For 11 films with (11-20) faces that contain carbon we compute the work function and surface energy with r2SCAN in the unnamed code. The table gives the values.

| crystal | crystal structure | film | work function (eV) | surface energy (J/m²) |
|---|---|---|---|---|
| ScIn3C3(11-20) | P-6m2 | 7.6 Å | 3.746 | -0.188 |
| Si6GeC(11-20) | R3m | 5.5 Å | 5.085 | 1.268 |
| TiWPC(11-20) | R3m | 7.8 Å | 4.270 | 2.132 |
| Ti2GaC(11-20) | P6_3/mmc | 7.6 Å | 3.072 | 2.522 |
| SiC(11-20) | R3m | 4.6 Å | 5.106 | 2.894 |
| TiCrC2(11-20) | R-3m | 5.9 Å | 3.966 | 2.939 |
| Nb3VC2(11-20) | P3m1 | 7.7 Å | 3.341 | 3.112 |
| ScNbC2(11-20) | R-3m | 8.0 Å | 3.769 | 3.180 |
| HfNb2VC4(11-20) | R3m | 6.3 Å | 3.751 | 3.218 |
| TiV2C2(11-20) | R-3m | 10.3 Å | 3.475 | 3.473 |
| TaWC(11-20) | P3m1 | 6.1 Å | 3.973 | 3.657 |

We find no clear connection between the surface energy and the work function here.